For this report, the Young's modulus and elastic constant C13 of 7 crystals of space group P-3m1 were calculated with PBEsol using VASP, and the results are collected in the following table.

| crystal | Young's modulus (GPa) | C13 (GPa) |
|---|---|---|
| CaPb2Sb2 | 15.30 | 28.16 |
| CaCd2P2 | 95.02 | 34.41 |
| Sn3Te2S | 75.64 | 39.09 |
| Sc3C2I | 171.79 | 41.39 |
| Li2HfN2 | 293.70 | 58.94 |
| Mg3ZnGe2O8 | 126.72 | 65.93 |
| LaScAl2O6 | 185.16 | 154.41 |

In most cases, the crystals with a higher elastic constant C13 are also the ones whose Young's modulus is higher, so the two properties tend to rise together. Sn3Te2S does not follow this trend, however: its elastic constant C13 is higher than that of CaCd2P2 (39.09 GPa against 34.41 GPa), yet its Young's modulus, 75.64 GPa, is lower than the 95.02 GPa of CaCd2P2. Of all the crystals in the table, Li2HfN2 has the highest Young's modulus at 293.70 GPa, while CaPb2Sb2 has the lowest Young's modulus at 15.30 GPa.